Using PBE as implemented in VASP, the density and volume per atom were calculated for 10 crystals of space group Pm-3m that contain hydrogen. The results are shown below. No calculation is needed for the mean atomic mass, which is determined by the formula alone.

```
crystal	mean atomic mass (u)	density (g/cm³)	volume per atom (Å³)
Cs4H	107	2.3	75.5
Na4HF3	19	2.4	13.2
Na3HSe	30	2.6	18.8
Ti3H2	29	4.0	12.1
ErH4	34	4.2	13.6
MoH6	15	5.0	4.9
Bi2H3	84	8.8	15.9
Hf2H3	72	11.5	10.4
Ta2H3	73	13.3	9.1
Ta4H3	104	15.2	11.4
```

The volume per atom ranges from 4.9 Å³ for MoH6 up to 75.5 Å³ for Cs4H. On the whole, the density decreases as the volume per atom increases. Check Bi2H3 and Ti3H2 for yourself. Bi2H3 has the larger volume per atom (15.9 Å³, against 12.1 Å³ for Ti3H2), yet its density (8.8 g/cm³) is higher than that of Ti3H2 (4.0 g/cm³). Why is Bi2H3 denser than Ti3H2 when its atoms take up more room? Its atoms are heavier on average, 84 u against 29 u, and that accounts for the difference. Another exception is found when we compare Ta4H3 with MoH6. The volume per atom of Ta4H3 is larger, 11.4 Å³ against 4.9 Å³, but its density is higher: 15.2 g/cm³ for Ta4H3 and 5.0 g/cm³ for MoH6. For Ta4H3, the larger volume per atom would by itself lower the density. Its atoms, however, are heavier on average than those of MoH6 (104 u against 15 u), and this is why Ta4H3 ends up the denser of the two.